Below are band gap, ionisation energy and electron affinity for 8 films that contain silicon. These are calculated values, obtained with HSEsol in the unnamed plane-wave code. All structures had first been relaxed using PBE.

| crystal | crystal structure | film | band gap (eV) | ionisation energy (eV) | electron affinity (eV) |
|---|---|---|---|---|---|
| SiO2(100) | – | 8 Å, O at the surface | 6.44 | 10.008 | 3.564 |
| TiSiO4(100) | Cmmm | 12.6 Å | 2.86 | 8.847 | 5.982 |
| SnSiO4(010) | – | 10 Å, O at the surface | 2.68 | 8.193 | 5.509 |
| SiC(10-10) | P6_3mc | 10.7 Å, H-capped | 3.47 | 5.567 | 2.099 |
| Si3Ge4Sn2C(010) | Cm | 3.9 Å | 1.02 | 5.280 | 4.262 |
| Si2SO3(100) | – | 8 Å, S at the surface | 1.60 | 4.997 | 3.400 |
| Si3Sn(11-20) | R3m | 10.2 Å, H-capped | 1.54 | 4.954 | 3.417 |
| Si2GeSn(11-20) | P3m1 | 10.3 Å, H-capped | 1.59 | 4.910 | 3.315 |

The largest band gap is found for SiO2(100), with 6.44 eV. The smallest is found for Si3Ge4Sn2C(010), with 1.02 eV. A larger band gap tends to go with a higher ionisation energy. This is a tendency, not a strict rule.

An exception: Si2GeSn(11-20) has a larger band gap than Si3Ge4Sn2C(010) (1.59 eV against 1.02 eV), yet its ionisation energy of 4.910 eV is lower than the 5.280 eV of Si3Ge4Sn2C(010). Of the crystals listed, 4 contain tin. Their mean band gap is 1.71 eV, against 3.59 eV for the others.